# Table of calculated volume per atom and formation energy: crystals that contain boron

The table lists the volume per atom and formation energy of 11 crystals that contain boron, calculated with rev-vdW-DF2 in VASP 6.6.1.

\begin{tabular}{lrrr}
\hline
crystal & structure & volume per atom (Å³) & formation energy (eV/atom) \\
\hline
B3SbN4 & C2/m & 11.1 & -0.66 \\
InB2N3 & C2/m & 10.3 & -0.45 \\
InBN2 & Aem2 & 11.4 & -0.35 \\
InB4P5 & R3m & 14.3 & -0.22 \\
InBN2 & R32 & 12.9 & -0.17 \\
BSbN2 & C2/m & 12.2 & -0.15 \\
InB4As2N3 & Cm & 13.9 & -0.13 \\
AlB3P4 & Pmm2 & 17.3 & 0.08 \\
GaB7P8 & Pmm2 & 16.9 & 0.14 \\
GaBSbAs & R3m & 20.3 & 0.22 \\
AlB2As3 & Fmm2 & 21.5 & 0.44 \\
\hline
\end{tabular}

Of all entries, AlB2As3 reaches the highest formation energy (0.44 eV/atom), while B3SbN4 shows the lowest (-0.66 eV/atom). A larger volume per atom tends to go with a higher formation energy in this table. InB4P5 departs from this tendency: its volume per atom is larger than that of BSbN2 (14.3 Å³ against 12.2 Å³), yet its formation energy is lower (-0.22 eV/atom against -0.15 eV/atom).